Point defects in crystals that contain germanium: outward shift of the neighbours and maximum shift of a host atom

The table below lists outward shift of the neighbours and maximum shift of a host atom for 11 point defects in crystals that contain germanium. All values were calculated with PBE in GPAW 26.7.0.

| crystal | crystal structure | defect | mean outward shift of neighbours (Å) | max. shift of a host atom (Å) |
|---|---|---|---|---|
| Si9Ge | Cm | Si vacancy (site 6 of 9), cell of 29 atoms | -0.578 | 2.1 |
| Ge2TeS | Pm | S vacancy, +0.8% biaxial strain in the (001) plane, cell of 31 atoms | -0.494 | 1.6 |
| Si3Ge4Sn | Pmm2 | Si vacancy (site 2 of 2), cell of 31 atoms | -0.290 | 0.7 |
| SiGe11 | Cm | Ge vacancy (site 11 of 11), cell of 23 atoms | -0.160 | 0.2 |
| Ge2Sn | P3m1 | Ge-on-Sn antisite (site 3 of 4), cell of 36 atoms | -0.144 | 0.2 |
| BaGaGeH | Cm | H vacancy, +4.5% biaxial strain in the (11-20) plane, cell of 31 atoms | -0.049 | 0.1 |
| GeAsSe | – | Se-on-Ge antisite (site 1 of 2), sheet, cell of 24 atoms | 0.008 | 0.6 |
| SiGe | P-3m1 | Ge-on-Si antisite, cell of 36 atoms | 0.043 | 0.0 |
| ZnGeP2 | I-42d | P vacancy, cell of 31 atoms | 0.056 | 0.4 |
| Ge3SnTe3Se | P1 | Sn-on-Ge antisite (site 1 of 3), −1% biaxial strain in the (001) plane, cell of 32 atoms | 0.090 | 0.1 |
| GeSnO4 | Cmmm | Sn-on-Ge antisite, cell of 24 atoms | 0.103 | 0.1 |

The outward shift of the neighbours of the Sn-on-Ge antisite in GeSnO4 is the largest here, 0.103 Å. The outward shift of the neighbours of the Si vacancy in Si9Ge is the smallest, -0.578 Å. Outward shift of the neighbours and maximum shift of a host atom mostly move in opposite directions. Where the outward shift of the neighbours is larger, the maximum shift of a host atom is usually smaller.

Compare the P vacancy in ZnGeP2 with the H vacancy in BaGaGeH. The P vacancy in ZnGeP2 has the larger outward shift of the neighbours of the two, 0.056 Å against -0.049 Å. Its maximum shift of a host atom is still larger, 0.4 Å against 0.1 Å. Likewise, the Se-on-Ge antisite in GeAsSe and the Ge vacancy in SiGe11 do not follow it. For outward shift of the neighbours, the Se-on-Ge antisite in GeAsSe comes out at 0.008 Å and the Ge vacancy in SiGe11 at -0.160 Å, so the Se-on-Ge antisite in GeAsSe has the larger outward shift of the neighbours. For maximum shift of a host atom, the Se-on-Ge antisite in GeAsSe gives 0.6 Å and the Ge vacancy in SiGe11 gives 0.2 Å, so the maximum shift of a host atom of the Se-on-Ge antisite in GeAsSe is larger.